Each row of the table is one of 7 crystals that contain zirconium. The columns hold mean nearest-neighbour distance, formation energy and refractive index, and these were computed in the unnamed plane-wave code with r2SCAN. It is worth remembering that some of these crystals exist only on paper. Calculations of this kind cannot show whether all of them can be made.

```
crystal    structure  mean nearest-neighbour distance (Å)  formation energy (eV/atom)  long-wavelength refractive index
Cs2ZrBr6       Fm-3m                               2.9165                      -2.050                             1.794
Zr3TiN4O2       Amm2                               1.9659                      -2.289                             2.414
NaZr2BiO6         R3                               2.1159                      -2.818                             2.183
Ba2ZrTiO6      Fm-3m                               2.1814                      -3.505                             2.265
BaZrO3        I4/mcm                               2.2671                      -3.600                             2.117
ZrHf3O8        I-42m                               2.0600                      -3.745                             2.195
ZrHfO4            Pc                               2.0804                      -3.756                             2.168
```

Sorting the rows by mean nearest-neighbour distance reveals a pattern. Crystals whose mean nearest-neighbour distance is larger tend to have a refractive index that is lower, though not in every case. Ba2ZrTiO6 and ZrHfO4 go against this tendency. Ba2ZrTiO6 has the larger mean nearest-neighbour distance of the two (2.1814 Å and 2.0804 Å), but its refractive index of 2.265 is higher than that of ZrHfO4, which is 2.168. Of all the crystals here, Cs2ZrBr6 has the largest mean nearest-neighbour distance, with 2.9165 Å. The smallest mean nearest-neighbour distance is found for Zr3TiN4O2, with 1.9659 Å.